For this exercise we took 13 crystals of space group P3m1 that contain sulfur and calculated their band gaps with r2SCAN, using VASP 6.6.1. The results are in the table. The structures used here came from an earlier relaxation with PBE. Note for beginners: the mean atomic mass was obtained from the chemical formula alone, not from the calculations.

| crystal | mean atomic mass (u) | band gap (eV) |
|---|---|---|
| PtTeS | 118 | 0.000 |
| ZrHfTiS6 | 57 | 0.000 |
| Ni3Se2S | 61 | 0.000 |
| ZnHgTeS | 106 | 0.000 |
| Hg6SeS5 | 120 | 0.000 |
| Cd6TeSe2S3 | 88 | 0.212 |
| SnPb2SeS2 | 113 | 0.361 |
| Zn4Te2SeS | 78 | 0.827 |
| Cd6SeS5 | 76 | 1.150 |
| Sc2CS | 33 | 1.530 |
| Zn6SeS5 | 53 | 2.035 |
| Al2CS | 25 | 2.044 |
| Mg6SeS5 | 32 | 3.348 |

Next we compared the mean atomic mass with the band gap. Crystals with a higher mean atomic mass mostly had a smaller band gap, though not in every case. The trend breaks for SnPb2SeS2 and ZrHfTiS6. Although the mean atomic mass of SnPb2SeS2 is higher (113 u, compared with 57 u for ZrHfTiS6), the band gap of SnPb2SeS2 is larger (0.361 eV, compared with 0.000 eV). Cd6TeSe2S3 was also an exception: its mean atomic mass was higher than that of Ni3Se2S (88 u against 61 u), yet its band gap was larger (0.212 eV against 0.000 eV). The band gap decreased steadily along the series Zn6SeS5 2.035 eV, Cd6SeS5 1.150 eV, Hg6SeS5 0.000 eV, where one element went down its group of the periodic table.